**Computed net spin moment per atom and maximum zone-centre phonon frequency without LO shift for crystals of space group F-43m**

For 9 crystals of space group F-43m I computed the net spin moment per atom and maximum zone-centre phonon frequency without LO shift with PBEsol. The calculations were carried out in VASP, and the table summarizes the results. Calculations of this kind do not show whether all of these crystals can be made, and some of them exist only on paper.

```
crystal	net moment per atom (μB)	max. phonon at Γ, no LO shift (cm⁻¹)
MnCoRhGe	1.250	256
Fe2CoGe	1.247	265
Fe2PtSi	1.241	276
MnNiRuGe	1.049	245
MnGaNiPt	1.024	232
CrCoRuSi	0.750	308
CoNi2Cu	0.644	276
TiNi4SiO8	0.572	759
AlCoNiRu	0.467	348
```

The net spin moment per atom ranges from 0.467 μB for AlCoNiRu to 1.250 μB for MnCoRhGe. The maximum zone-centre phonon frequency without LO shift and the net spin moment per atom broadly run against each other in this table. A higher maximum zone-centre phonon frequency without LO shift usually comes with a smaller net spin moment per atom. I find a departure from this tendency in Fe2CoGe and MnGaNiPt. The maximum zone-centre phonon frequency without LO shift is 265 cm⁻¹ for Fe2CoGe and 232 cm⁻¹ for MnGaNiPt, so it is higher for Fe2CoGe, yet the net spin moment per atom of Fe2CoGe, 1.247 μB, is larger than the 1.024 μB of MnGaNiPt. Averaged over the 3 crystals that contain germanium, the net spin moment per atom is 1.182 μB. For the other crystals the mean is 0.783 μB.